Let's look at 10 crystals of space group P3m1. We use SIESTA with vdW-DF-cx to calculate their mean nearest-neighbour distance and formation energy, and the table sums them up.

| crystal | mean nearest-neighbour distance (Å) | formation energy (eV/atom) |
|---|---|---|
| TaMo2Te4Se2 | 2.6967 | -0.4224 |
| TaWC | 2.1444 | -0.4111 |
| WMo2Te4Se2 | 2.6808 | -0.3021 |
| CoNiRu | 2.4937 | 0.1550 |
| WMoTeSe3 | 2.5850 | -0.4781 |
| Cu2SnPbS5 | 2.5462 | -0.3440 |
| TaWSi | 2.5658 | 0.2049 |
| TaWGe | 2.6624 | 0.3051 |
| Mg5CdSe6 | 2.5970 | -1.1740 |
| NbMo2Te4Se2 | 2.6989 | -0.4516 |

The formation energy runs from -1.1740 eV/atom for Mg5CdSe6 up to 0.3051 eV/atom for TaWGe. Mean nearest-neighbour distance goes up and down with no clear relation to formation energy in these crystals. In the series TaWC -0.4111 eV/atom, TaWSi 0.2049 eV/atom, TaWGe 0.3051 eV/atom, one element moves down its group, and the formation energy climbs at every step. We get a mean formation energy of -0.5656 eV/atom for the 5 crystals that contain selenium and -0.0180 eV/atom for all the others.